Table of surface energy relative to the bulk and H2, minimum direct gap, electron affinity and ionisation energy for films that contain germanium

The following table holds results for 6 films that contain germanium, namely their surface energy relative to the bulk and H2, minimum direct gap, electron affinity and ionisation energy. These were computed with r2SCAN in the unnamed code.

```
crystal,crystal structure,film,surface energy against bulk and H2 (J/m²),minimum direct gap (eV),electron affinity (eV),ionisation energy (eV)
Ge2SnC3(010),Imm2,"10.0 Å, H-capped",-0.3,2.20,2.201,4.406
Si2Ge3Sn(11-20),P3m1,"8.1 Å, H-capped",0.2,1.41,3.255,4.667
SiGe(11-20),P-6m2,"9.8 Å, H-capped",0.2,2.08,3.242,4.730
SiGe2Sn(100),Pmn2_1,"10.3 Å, H-capped",0.3,1.20,3.426,4.613
GeSn(10-10),P-3m1,"3.7 Å, H-capped",0.3,0.59,4.034,4.621
Ge3Sn(10-10),P-3m1,"10.8 Å, H-capped",0.3,0.52,3.875,4.391
```

The minimum direct gap mostly runs against the electron affinity, so that a larger electron affinity tends to come with a smaller minimum direct gap. One exception is GeSn(10-10) compared with Ge3Sn(10-10): its electron affinity is larger, 4.034 eV against 3.875 eV, but its minimum direct gap of 0.59 eV is larger than the 0.52 eV of Ge3Sn(10-10). Looking at the minimum direct gap column, Ge2SnC3(010) comes out on top with 2.20 eV and Ge3Sn(10-10) at the bottom with 0.52 eV.